**Minimum optical phonon frequency and maximum zone-centre phonon frequency without LO shift of crystals of space group R3m**

Below are 10 crystals of space group R3m. The minimum optical phonon frequency and maximum zone-centre phonon frequency without LO shift in the table come from PET-OMat-S calculations run in UPET.

| crystal | min. optical phonon at Γ (cm⁻¹) | max. phonon at Γ, no LO shift (cm⁻¹) |
|---|---|---|
| Cd3Hg2Se3S2 | 20.6 | 258.34 |
| SiGe3 | 66.5 | 381.75 |
| CoSnSb2 | 29.8 | 227.35 |
| Mg4Cu4Se3S5 | 13.0 | 366.64 |
| TiSn3Te4S4 | 39.5 | 326.41 |
| LaCu4Pd | 78.6 | 263.74 |
| HfTi4CN4 | 98.8 | 647.59 |
| ZrTi2Cr2N5 | 98.9 | 577.95 |
| B4Sb2PN | -239.1 | 934.49 |
| CaZnTeSe | 35.4 | 217.63 |

In this table the minimum optical phonon frequency and the maximum zone-centre phonon frequency without LO shift show no clear relation. ZrTi2Cr2N5 has the highest minimum optical phonon frequency in the table at 98.9 cm⁻¹, and B4Sb2PN the lowest minimum optical phonon frequency at -239.1 cm⁻¹.

Read the negative values in the phonon table as imaginary frequencies. An imaginary frequency tells you the structure is not stable in this form. Not all of these crystals are necessarily possible to make, and calculations like these cannot decide that. Some exist only on paper.